**Gap between filled and empty levels, maximum shift of a host atom, outward shift of the neighbours and defect formation energy of point defects in crystals that contain silicon**

We consider 12 point defects in crystals that contain silicon. Their gap between filled and empty levels, maximum shift of a host atom, outward shift of the neighbours and defect formation energy were calculated at the r2SCAN level with VASP and are listed in the table.

| crystal | crystal structure | defect | gap between filled and empty levels (eV) | max. shift of a host atom (Å) | mean outward shift of neighbours (Å) | defect formation energy (eV) |
|---|---|---|---|---|---|---|
| SiGe | zinc blende | Si-on-Ge antisite, cell of 54 atoms | 0.770 | 0.032 | 0.0 | -0.086 |
| SiGe4 | C2/m | Si-on-Ge antisite (site 3 of 4), cell of 30 atoms | 0.671 | 0.042 | 0.0 | 0.035 |
| Si3Ge4Sn3 | Cm | Sn-on-Ge antisite (next to 2 Ge, 1 Si and 1 Sn), cell of 30 atoms | 0.374 | 0.141 | 0.1 | 0.156 |
| WMo2Si6 | C222 | W-on-Mo antisite, cell of 36 atoms | 0.025 | 0.008 | 0.0 | 0.604 |
| NaSi2 | P4_132 | Na-on-Si antisite, cell of 24 atoms | 0.000 | 0.667 | 0.4 | 1.147 |
| Si8Ge7C | C2 | Si vacancy (site 3 of 4), cell of 31 atoms | 0.000 | 0.479 | 0.5 | 2.885 |
| Si3Ge5 | P-43m | Ge vacancy (next to 4 Ge), cell of 31 atoms | 0.000 | 0.134 | -0.1 | 3.222 |
| Si9Ge | Cm | Si vacancy (site 2 of 9), cell of 29 atoms | 0.000 | 0.145 | -0.1 | 4.144 |
| Si7SnC8 | Cm | C vacancy (site 5 of 8), cell of 31 atoms | 0.229 | 0.103 | 0.1 | 4.844 |
| ScInSi2O7 | C2 | O vacancy (site 2 of 4), cell of 32 atoms | 3.677 | 0.840 | 0.2 | 5.403 |
| Si3GeSn2N8 | Pm | Si vacancy (site 2 of 3), cell of 27 atoms | 0.000 | 0.428 | 0.3 | 9.671 |
| SiGeO4 | Cmmm | Si vacancy, cell of 23 atoms | 0.000 | 0.191 | 0.1 | 15.125 |

In general, the maximum shift of a host atom is larger where the outward shift of the neighbours is larger, with some exceptions. An example that departs from the trend is the C vacancy in Si7SnC8. Its outward shift of the neighbours of 0.1 Å lies above the -0.1 Å of the Si vacancy in Si9Ge, yet its maximum shift of a host atom is smaller: 0.103 Å against 0.145 Å. Among these crystals, the O vacancy in ScInSi2O7 has the largest maximum shift of a host atom, 0.840 Å, and the W-on-Mo antisite in WMo2Si6 the smallest, 0.008 Å.